Overview of silicon vacancies in crystals that contain germanium with calculated outward shift of the neighbours and defect formation energy

The table lists the outward shift of the neighbours and defect formation energy of 12 silicon vacancies in crystals that contain germanium, calculated with SevenNet-l3i5 in SevenNet.

```
crystal     crystal structure                                                defect  mean outward shift of neighbours (Å)  defect formation energy (eV)
SnGeSiC                    Pm           Si vacancy (next to 4 Ge), cell of 23 atoms                                -0.497                          0.38
Si3Ge7                    R3m            Si vacancy (site 2 of 3), cell of 29 atoms                                -0.290                          2.07
Si4Ge3Sn                  R3m            Si vacancy (site 3 of 4), cell of 31 atoms                                -0.354                          0.69
Si4GeSn                  Imm2  Si vacancy (next to 2 Si and 2 Sn), cell of 29 atoms                                -0.460                          1.01
SiGe                     Imm2            Si vacancy (site 3 of 5), cell of 29 atoms                                -0.237                          1.82
Si7Ge2Sn                  R3m            Si vacancy (site 7 of 7), cell of 29 atoms                                -0.316                          1.91
Si6GeSn2C7               P3m1            Si vacancy (site 1 of 6), cell of 47 atoms                                 0.352                          6.01
Si3Ge5Sn2                  Cm            Si vacancy (site 2 of 3), cell of 29 atoms                                -0.533                          0.56
Si7Ge5                     Cm            Si vacancy (site 2 of 7), cell of 35 atoms                                -0.258                          2.07
Ni6SiGe                P4/mmm                          Si vacancy, cell of 31 atoms                                -0.004                          2.97
Si3GeO8                    C2            Si vacancy (site 2 of 2), cell of 23 atoms                                -0.203                         15.23
Si7Ge                      Pm            Si vacancy (site 5 of 7), cell of 31 atoms                                -0.273                          2.33
```

The Si vacancy in Si6GeSn2C7 has the largest outward shift of the neighbours in the table, at 0.352 Å, and the Si vacancy in Si3Ge5Sn2 the smallest, at -0.533 Å. The table shows a tendency for the outward shift of the neighbours to increase along with the defect formation energy. Counter to this tendency, the outward shift of the neighbours of the Si vacancy in Si3Ge7 (-0.290 Å) is smaller than that of the Si vacancy in SiGe (-0.237 Å), even though the defect formation energy of the Si vacancy in Si3Ge7 is higher (2.07 eV vs 1.82 eV).

All defects carry no charge. Their energies assume that atoms are exchanged with the pure elements.